**Point defects in crystals that contain sulfur, with computed gap between filled and empty levels and defect formation energy**

Listed below are the gap between filled and empty levels and defect formation energy of 9 point defects in crystals that contain sulfur. None of the values is taken from experiment: each was calculated with PBE+D3(BJ), with VASP 6.6.1 used for the runs.

```
crystal      crystal structure                                                                  defect  gap between filled and empty levels (eV)  defect formation energy (eV)
W3MoS8                    Imm2                               W vacancy (site 2 of 2), cell of 23 atoms                                      0.10                           6.2
WMoS4                      R3m                                        H interstitial, cell of 25 atoms                                      0.00                           1.6
Se5S                        C2                                      Se-on-S antisite, cell of 36 atoms                                      0.63                           0.0
Hf3TiSe4S4                P3m1                        S-on-Se antisite (site 1 of 4), cell of 48 atoms                                      0.14                          -0.6
ZrHf2Se3S3                P3m1                                       Cu interstitial, cell of 37 atoms                                      0.00                           0.4
Hf2Se3S                  P-3m1                                      Se-on-S antisite, cell of 36 atoms                                      0.25                           0.5
SnS2                 CdI2 type  Sn vacancy, −1.2% biaxial strain in the (0001) plane, cell of 26 atoms                                      0.34                           2.9
Ga8Te3Se3S2               P3m1                              Ga vacancy (site 2 of 8), cell of 47 atoms                                      0.00                           1.6
ZrHfSn2S8                 P3m1                                        H interstitial, cell of 37 atoms                                      0.00                           0.6
```

If the crystals are sorted by defect formation energy, the values of gap between filled and empty levels show no recognisable trend. Each defect is neutral, and its energy is calculated for atoms exchanged with the pure elements.